## Computed band gap, effective electron mass and effective hole mass for crystals that contain hydrogen

Calculations with PBE in FLEUR MaX-R8.1 gave the band gap, effective electron mass and effective hole mass of 12 crystals that contain hydrogen, which are listed in the table. Structure relaxation had been done earlier with PBEsol. The mean atomic mass in the table was not a calculated result but followed from the formula.

```
crystal	structure	band gap (eV)	electron mass (mₑ)	mean atomic mass (u)	hole mass (mₑ)
Ca5As3H	P6_3/mcm	0.41	0.9	47.4	0.2
BaSrH4	P4/mmm	0.78	0.5	38.2	0.4
SrH2	fluorite	0.84	0.5	29.9	0.3
Mg3BiH3	Pm-3m	1.09	0.2	40.7	0.6
MgAgHBr2	Pmmm	2.07	0.3	58.6	0.9
Cs2LiAlH6	Fm-3m	2.29	0.5	30.6	0.8
CsKNaAlH6	F-43m	2.34	0.4	22.8	1.0
RbH	rock salt	2.89	0.5	43.2	0.9
LiH	rock salt	2.97	0.3	4.0	0.4
Na3LiH4	Pm-3m	3.57	0.6	10.0	1.0
NaLiH2	P4/mmm	3.72	0.5	8.0	0.7
NaH	rock salt	3.80	0.5	12.0	1.5
```

- The band gap was largest for NaH, with 3.80 eV, and smallest for Ca5As3H, with 0.41 eV.
- Crystals with a larger band gap mostly had a larger effective hole mass as well.
- Against this, LiH had a larger band gap than MgAgHBr2 (2.97 eV and 2.07 eV), while its effective hole mass was smaller (0.4 mₑ and 0.9 mₑ).
- Averaged over the 4 crystals that contain sodium, the band gap was 3.36 eV, against 1.67 eV for the rest.